The table below lists the maximum atomic spin moment and gap between filled and empty levels of 7 point defects in crystals that contain oxygen, all calculated with PBEsol+D3(BJ) in GPAW. All crystal structures come from an earlier relaxation with PBEsol.

```
crystal     crystal structure                        defect  max. spin moment of an atom (μB)  gap between filled and empty levels (eV)
SiO2                       P1                       12.5% N                              0.28                                      0.52
GeSnO4                   Cmmm     P-doped, cell of 24 atoms                              0.26                                      0.00
CaLi2GeSO3                 Cm    Sb-doped, cell of 32 atoms                              0.17                                      0.19
Mg2SiO4                 P-3m1                       12.5% N                              0.27                                      0.37
InGaZnO4                  R3m  In vacancy, cell of 27 atoms                              0.31                                      0.00
ZnSnO3                   C2/m                       16.7% N                              0.28                                      0.05
SiGe3O8                    C2    Al-doped, cell of 48 atoms                              0.12                                      0.06
```

The maximum atomic spin moment ranges from 0.12 μB for Al-doped SiGe3O8 up to 0.31 μB for the In vacancy in InGaZnO4. For these crystals, the maximum atomic spin moment does not follow the gap between filled and empty levels in any obvious way.